For 17 crystals that contain boron, the density, density of states near the Fermi level, formation energy and mean nearest-neighbour distance come from calculations with PBEsol in VASP. The table collects them.

| crystal | density (g/cm³) | DOS within 0.2 eV of the Fermi level (states/eV per atom) | formation energy (eV/atom) | mean nearest-neighbour distance (Å) |
|---|---|---|---|---|
| B2AsN (P3m1) | 4.742 | 0.052 | 0.083 | 1.721 |
| NdBC (I4mm) | 6.004 | 2.335 | 0.212 | 1.761 |
| AlBPN (Pmm2) | 3.102 | 0.164 | −0.431 | 1.787 |
| MnFeB2 (Pmc2_1) | 6.935 | 0.501 | −0.510 | 1.961 |
| Mn3CoB4 (Pm) | 6.974 | 0.557 | −0.506 | 1.968 |
| AlWB3 (Cm) | 7.937 | 0.095 | −0.014 | 1.993 |
| NiPdB (Pmn2_1) | 8.856 | 0.326 | −0.180 | 1.999 |
| PtB (Cmcm) | 16.091 | 0.328 | 0.060 | 2.000 |
| CrW2B2C (Amm2) | 12.476 | 0.520 | −0.071 | 2.047 |
| ZnPbB4 (Pmmm) | 7.695 | 0.253 | 0.613 | 2.068 |
| Ni4BC (I422) | 8.480 | 0.543 | 0.025 | 2.087 |
| In2WB2 (Imm2) | 9.381 | 0.327 | 0.500 | 2.105 |
| Co3PdB2 (Fmm2) | 9.177 | 1.166 | −0.148 | 2.143 |
| NaPt3B (P6/mmm) | 14.099 | 0.297 | −0.414 | 2.264 |
| Pd4BC (I422) | 10.759 | 0.409 | 0.347 | 2.301 |
| Hf5B4N (R-3m) | 11.966 | 0.367 | −0.781 | 2.348 |
| NbPb2B (R3m) | 10.383 | 0.514 | 0.307 | 2.566 |

Across these crystals, the formation energy says little about the mean nearest-neighbour distance. At the top of the range in formation energy is ZnPbB4, with 0.613 eV/atom. At the bottom is Hf5B4N, with −0.781 eV/atom. The 3 crystals that contain nitrogen have a mean formation energy of −0.376 eV/atom. The others have a mean of 0.016 eV/atom.